This section reports the densities of states near the Fermi level of 8 crystals that contain silicon. The values were computed at the PBE level using VASP. Each crystal structure had first been relaxed using PBEsol. The mean atomic mass requires no calculation of the crystal. It is fixed by the composition.

```
crystal	mean atomic mass (u)	DOS within 0.2 eV of the Fermi level (states/eV per atom)
TiCoNiSi6 (Imm2)	37.11	0.5
Pd3Pt3Si2 (Pmmm)	120.08	0.3
TiCoSi (P-62m)	44.96	0.7
Ti2WMoSi4 (Pmm2)	60.98	0.4
VSi2SnC2 (P3m1)	41.64	0.5
ZrTi2VSi4 (Pmmm)	43.78	0.6
WMoSi4 (P4/mmm)	65.36	0.1
NiPdSi (Amm2)	64.40	0.3
```

A higher density of states near the Fermi level usually goes together with a lower mean atomic mass in this table. TiCoSi and TiCoNiSi6 run against this tendency. TiCoSi has the higher density of states near the Fermi level (0.7 states/eV per atom against 0.5 states/eV per atom), yet its mean atomic mass is higher (44.96 u against 37.11 u). The density of states near the Fermi level ranges from 0.1 states/eV per atom for WMoSi4 to 0.7 states/eV per atom for TiCoSi. The mean density of states near the Fermi level is 0.6 states/eV per atom for the 4 crystals that contain titanium. It is 0.3 states/eV per atom for all other crystals in the table.